**Crystals of space group Pmm2: calculated Debye temperature, estimated Vickers hardness and volume per atom**

The values in the table below are the Debye temperature, estimated Vickers hardness and volume per atom of 11 crystals of space group Pmm2, calculated with PET-MAD-S 1.6 using UPET. Unlike the other columns, the mean atomic mass was not calculated but simply taken from the formula.

```json
[
  {"crystal": "Al5InSb6", "elastic Debye temperature (K)": 251.83, "estimated Vickers hardness (GPa)": 4, "volume per atom (Å³)": 30.37, "mean atomic mass (u)": 81.69},
  {"crystal": "Al2In2SbAs3", "elastic Debye temperature (K)": 271.02, "estimated Vickers hardness (GPa)": 4, "volume per atom (Å³)": 27.06, "mean atomic mass (u)": 78.77},
  {"crystal": "Ga2In2SbAs3", "elastic Debye temperature (K)": 258.13, "estimated Vickers hardness (GPa)": 5, "volume per atom (Å³)": 27.06, "mean atomic mass (u)": 89.45},
  {"crystal": "Al2SbAs", "elastic Debye temperature (K)": 322.96, "estimated Vickers hardness (GPa)": 5, "volume per atom (Å³)": 26.08, "mean atomic mass (u)": 62.66},
  {"crystal": "AlGa3SbAs3", "elastic Debye temperature (K)": 315.37, "estimated Vickers hardness (GPa)": 6, "volume per atom (Å³)": 24.24, "mean atomic mass (u)": 72.83},
  {"crystal": "AlInAsP", "elastic Debye temperature (K)": 326.57, "estimated Vickers hardness (GPa)": 5, "volume per atom (Å³)": 24.22, "mean atomic mass (u)": 61.92},
  {"crystal": "Al5InAs6", "elastic Debye temperature (K)": 346.99, "estimated Vickers hardness (GPa)": 6, "volume per atom (Å³)": 23.75, "mean atomic mass (u)": 58.27},
  {"crystal": "AlGaInAsP2", "elastic Debye temperature (K)": 354.54, "estimated Vickers hardness (GPa)": 6, "volume per atom (Å³)": 22.90, "mean atomic mass (u)": 58.07},
  {"crystal": "Ga4SbAsP2", "elastic Debye temperature (K)": 337.67, "estimated Vickers hardness (GPa)": 6, "volume per atom (Å³)": 22.85, "mean atomic mass (u)": 67.19},
  {"crystal": "AlGa5As4P2", "elastic Debye temperature (K)": 357.83, "estimated Vickers hardness (GPa)": 6, "volume per atom (Å³)": 21.95, "mean atomic mass (u)": 61.44},
  {"crystal": "Al5InP6", "elastic Debye temperature (K)": 469.48, "estimated Vickers hardness (GPa)": 7, "volume per atom (Å³)": 21.31, "mean atomic mass (u)": 36.30}
]
```

Al5InP6 comes out with the highest Debye temperature in the table (469.48 K), and Al5InSb6 with the lowest Debye temperature (251.83 K). The Debye temperature and the volume per atom broadly run against each other here, so that a higher Debye temperature usually comes with a smaller volume per atom. Not every pair fits, though. Al2SbAs has a Debye temperature of 322.96 K and AlGa3SbAs3 one of 315.37 K, so Al2SbAs is the one with the higher Debye temperature, and still its volume per atom of 26.08 Å³ is larger than the 24.24 Å³ of AlGa3SbAs3. Among the crystals that contain antimony, of which there are 6, the mean Debye temperature comes to 292.83 K. The other crystals have a mean of 371.08 K. With each step down the group for the one element that changes, the Debye temperature decreases, as the series Al5InP6 469.48 K, Al5InAs6 346.99 K, Al5InSb6 251.83 K shows.